### Crystals of three elements: effective electron mass and effective hole mass

For 10 crystals of three elements, effective electron mass and effective hole mass were calculated with PBE+D3 in GPAW, and the table gives the results. Before these calculations, all structures had been relaxed with PBE+D3(BJ). The mean atomic mass column follows directly from each formula.

| crystal | electron mass (mₑ) | hole mass (mₑ) | mean atomic mass (u) |
|---|---|---|---|
| Al6PN5 (P-6m2) | 0.233 | 1.60 | 21.91 |
| MgSn5O6 (P4mm) | 0.345 | 1.29 | 59.49 |
| GaInS2 (R3m) | 0.162 | 0.30 | 62.17 |
| Al2SbBr (Cm) | 0.488 | 0.75 | 63.91 |
| Zn2PI (R3m) | 0.161 | 0.23 | 72.16 |
| CdSnS2 (R3m) | 0.612 | 0.42 | 73.81 |
| GaInSe2 (R3m) | 0.071 | 0.11 | 85.62 |
| GaIn3Se4 (P3m1) | 0.074 | 0.12 | 91.26 |
| Ag3AuI4 (P3m1) | 0.192 | 0.69 | 128.52 |
| BiSbI6 (R3) | 0.504 | 1.34 | 136.52 |

At the ends of the effective hole mass range stand GaInSe2, with 0.11 mₑ, and Al6PN5, with 1.60 mₑ. As a rule, though not in every case, the crystals with a larger effective electron mass also have a larger effective hole mass. CdSnS2 and Al6PN5 go against this tendency. The effective electron mass of CdSnS2 is 0.612 mₑ and that of Al6PN5 is 0.233 mₑ, but the effective hole mass of CdSnS2, 0.42 mₑ, is smaller than that of Al6PN5, 1.60 mₑ. Split by whether they contain indium, the crystals give mean effective hole masses of 0.18 mₑ for the 3 that do and 0.90 mₑ for the others.